Crystals that contain scandium, band gap and volume per atom

Listed below are band gap and volume per atom of 11 crystals that contain scandium. All values were calculated with AM05 using SIESTA. Some of these crystals exist only on paper, and calculations like these do not tell whether all of them can be made.

```
crystal     structure  band gap (eV)  volume per atom (Å³)
NaLiSc2Te4     P4/mmm           0.00                  25.9
ScTe         P6_3/mmc           0.00                  24.7
Sc4Cu3Au        Im-3m           0.00                  17.1
ScCu        CsCl type           0.00                  16.3
ScGaIn4N6          P3           0.96                  14.8
CuScO2           R-3m           2.32                  12.7
YSc2InN4       I4/mmm           0.57                  12.5
Y2Sc3N5          R-3m           0.00                  12.5
ScInN2           C2/m           1.43                  12.0
YScGaN3          P3m1           0.72                  11.7
ScPO4        I4_1/amd           4.63                  10.5
```

A larger band gap tends to go with a smaller volume per atom, with some exceptions. An exception is CuScO2. Its band gap, 2.32 eV, is larger than that of YScGaN3, 0.72 eV, but its volume per atom, 12.7 Å³, is larger than the 11.7 Å³ of YScGaN3. ScGaIn4N6 and Y2Sc3N5 are also an exception: ScGaIn4N6 has the larger band gap (0.96 eV against 0.00 eV), yet its volume per atom is larger (14.8 Å³ against 12.5 Å³). The volume per atom is largest for NaLiSc2Te4 and smallest for ScPO4.